Maximum shift of a host atom and outward shift of the neighbours computed for point defects in crystals that contain magnesium

For 11 point defects in crystals that contain magnesium, the maximum shift of a host atom and outward shift of the neighbours were calculated at the MEAM level using LAMMPS. The results are collected in the following table.

| crystal | crystal structure | defect | max. shift of a host atom (Å) | mean outward shift of neighbours (Å) |
|---|---|---|---|---|
| Li2Mg | Cmcm | Mg vacancy, cell of 35 atoms | 0.770 | -0.10 |
| Li7Mg | P-6m2 | Li vacancy (site 3 of 3), cell of 47 atoms | 0.241 | -0.06 |
| Y2Mg | R32 | Mg vacancy, cell of 23 atoms | 0.242 | -0.05 |
| LiMg | Amm2 | Mg vacancy, −1.5% biaxial strain in the (10-10) plane, cell of 31 atoms | 0.131 | -0.04 |
| Li3Mg2 | C2/m | Mg vacancy, cell of 34 atoms | 0.225 | -0.04 |
| YMg2 | P6_3/mmc | Mg-on-Y antisite, cell of 36 atoms | 0.067 | -0.03 |
| Mg7Al | P-6m2 | Mg vacancy (site 3 of 3), cell of 47 atoms | 0.044 | -0.01 |
| Li11Mg | P-6m2 | Li vacancy (site 3 of 6), cell of 47 atoms | 0.049 | -0.01 |
| MgAl2 | I4/mmm | Al vacancy, cell of 26 atoms | 0.067 | -0.01 |
| LiMg7 | P-6m2 | Mg vacancy (site 2 of 3), +0.5% biaxial strain in the (0001) plane, cell of 47 atoms | 0.045 | 0.00 |
| CaMg2 | P6_3/mmc | Ca-on-Mg antisite (12-fold site), cell of 36 atoms | 0.089 | 0.07 |

The maximum shift of a host atom is largest for the Mg vacancy in Li2Mg and smallest for the Mg vacancy in Mg7Al, at 0.770 Å and 0.044 Å respectively. The maximum shift of a host atom and the outward shift of the neighbours tend to run in opposite directions: where the maximum shift of a host atom is larger, the outward shift of the neighbours is usually smaller. Compare the Ca-on-Mg antisite in CaMg2 and the Mg vacancy in Mg7Al: the maximum shift of a host atom is 0.089 Å for the Ca-on-Mg antisite in CaMg2 and 0.044 Å for the Mg vacancy in Mg7Al, so the Ca-on-Mg antisite in CaMg2 has the larger maximum shift of a host atom. Its outward shift of the neighbours, however, is larger: 0.07 Å against -0.01 Å.